Computed volume per atom, formation energy and Debye temperature of crystals of three elements

Below are 18 crystals of three elements. For each one, the table shows the volume per atom, formation energy and Debye temperature that come out of our PBEsol calculations in the unnamed plane-wave code.

| crystal | structure | volume per atom (Å³) | formation energy (eV/atom) | elastic Debye temperature (K) |
|---|---|---|---|---|
| SiC3N4 | Pm | 7.42 | 0.16 | 1291.2 |
| TiMo3N4 | P-6m2 | 9.71 | -0.88 | 808.6 |
| Ta5Nb3N8 | Amm2 | 10.44 | -1.28 | 629.7 |
| Si3CN4 | Pm | 10.62 | -0.47 | 864.2 |
| W2PN3 | Cm | 10.88 | -0.33 | 570.0 |
| TiMoN | I4_1md | 11.80 | -0.96 | 508.8 |
| LiNb2O5 | Cmmm | 12.02 | -2.51 | 593.6 |
| Hf2CN4 | P-3m1 | 12.14 | -1.18 | 291.1 |
| Ca2PtO4 | Pbam | 12.37 | -2.08 | 434.0 |
| TaIr2Mo5 | P-4m2 | 15.35 | -0.17 | 392.1 |
| TaNbP2 | Imm2 | 15.51 | -1.07 | 484.5 |
| Cu2AuSn | Amm2 | 15.64 | -0.02 | 190.7 |
| ScInCu | P6_3/mmc | 18.15 | -0.36 | 326.8 |
| Hf2N2O | Cmc2_1 | 19.87 | -2.02 | 221.3 |
| OsTeSe | Pmn2_1 | 20.47 | -0.13 | 343.8 |
| Zn3CdAs8 | C222 | 21.70 | -0.05 | 258.4 |
| Y2Si2Se7 | C2/m | 27.33 | -0.89 | 218.6 |
| AlIn4Sb5 | Cm | 33.45 | -0.08 | 207.0 |

If we compare any two crystals, the one with the larger volume per atom most often has the lower Debye temperature. Not every pair follows it. Zn3CdAs8 has a volume per atom of 21.70 Å³ and Cu2AuSn one of 15.64 Å³, but the Debye temperature of Zn3CdAs8 is 258.4 K, which is higher than the 190.7 K of Cu2AuSn. Of all these crystals, Cu2AuSn shows the lowest Debye temperature at 190.7 K, while SiC3N4 reaches 1291.2 K, the highest Debye temperature here. The 3 crystals that contain carbon have a mean Debye temperature of 815.5 K, and the others have one of 412.5 K.